# Point defects in crystals that contain tungsten and their maximum shift of a host atom, gap between filled and empty levels, defect formation energy and outward shift of the neighbours

This table covers 6 point defects in crystals that contain tungsten. For each, it gives the maximum shift of a host atom, gap between filled and empty levels, defect formation energy and outward shift of the neighbours. We calculated them with optB88-vdW in CP2K 2026.2.

```
crystal	crystal structure	defect	max. shift of a host atom (Å)	gap between filled and empty levels (eV)	defect formation energy (eV)	mean outward shift of neighbours (Å)
W3MoTe3Se5	P3m1	Te vacancy (site 1 of 3), cell of 35 atoms	0.27	0.10	1.90	-0.2
WMoSe4	P-6m2	Se vacancy (next to 3 Mo), −1.6% biaxial strain in the (0001) plane, cell of 23 atoms	0.07	0.38	2.46	-0.1
W2Te2SeS	P3m1	W vacancy (next to 3 S and 3 Te), cell of 23 atoms	0.35	0.00	2.84	0.0
WMoTe4	P-6m2	Te vacancy (next to 3 W), cell of 23 atoms	0.30	0.11	2.87	-0.2
WS2	P6_3/mmc	W vacancy, cell of 23 atoms	0.09	0.00	2.89	0.0
WMoTeS3	P3m1	Te-on-Mo antisite, cell of 24 atoms	0.31	0.00	4.96	0.2
```

Crystals with a larger outward shift of the neighbours mostly have a smaller gap between filled and empty levels. The Se vacancy in WMoSe4 and the Te vacancy in W3MoTe3Se5 break the pattern. The outward shift of the neighbours is -0.1 Å for the Se vacancy in WMoSe4 and -0.2 Å for the Te vacancy in W3MoTe3Se5. The gap between filled and empty levels is 0.38 eV for the Se vacancy in WMoSe4 and 0.10 eV for the Te vacancy in W3MoTe3Se5, so that of the Se vacancy in WMoSe4 is larger. Among these crystals, 3 contain sulfur. Their mean gap between filled and empty levels is 0.00 eV. For the rest it is 0.20 eV. The energies are for neutral defects. Atoms are taken from or given to the pure elements.